Band gap and volume per atom of crystals that contain iodine

For 10 crystals that contain iodine we compute the band gap and volume per atom with r2SCAN, using VASP 6.6.1, and collect the results in the table below. Unlike the other columns, the mean atomic mass requires no calculation, since the formula determines it.

```
crystal     structure  band gap (eV)  volume per atom (Å³)  mean atomic mass (u)
CaZrPI            R3m          0.000                25.665                    72
Hf2ZnIN3       P4/mmm          0.000                14.906                    84
Cs2HfI3Br3        R3m          2.781                41.778                   118
CdBiS2I          C2/m          1.897                27.533                   102
Cs2LiLaI6       Fm-3m          3.520                45.728                   117
Cs2V2I3Br3      P-3m1          1.496                37.136                    99
NaS4I        I4_1/amd          0.000                29.357                    46
Ca4IBr7            Cm          4.508                34.146                    71
BaZrPI            R3m          0.000                29.496                    97
CsGeI2F        P4/mmm          0.839                33.666                    96
```

Among these crystals, Cs2LiLaI6 has the largest volume per atom, 45.728 Å³, and Hf2ZnIN3 the smallest, 14.906 Å³. A larger volume per atom tends to go with a larger band gap in this table. Compare Cs2HfI3Br3 with Ca4IBr7. The volume per atom of Cs2HfI3Br3 is larger (41.778 Å³ against 34.146 Å³), while its band gap is smaller (2.781 eV against 4.508 eV). A near match in volume per atom between Ca4IBr7 (34.146 Å³) and CsGeI2F (33.666 Å³) does not carry over to the band gap, which is 4.508 eV for the one and 0.839 eV for the other.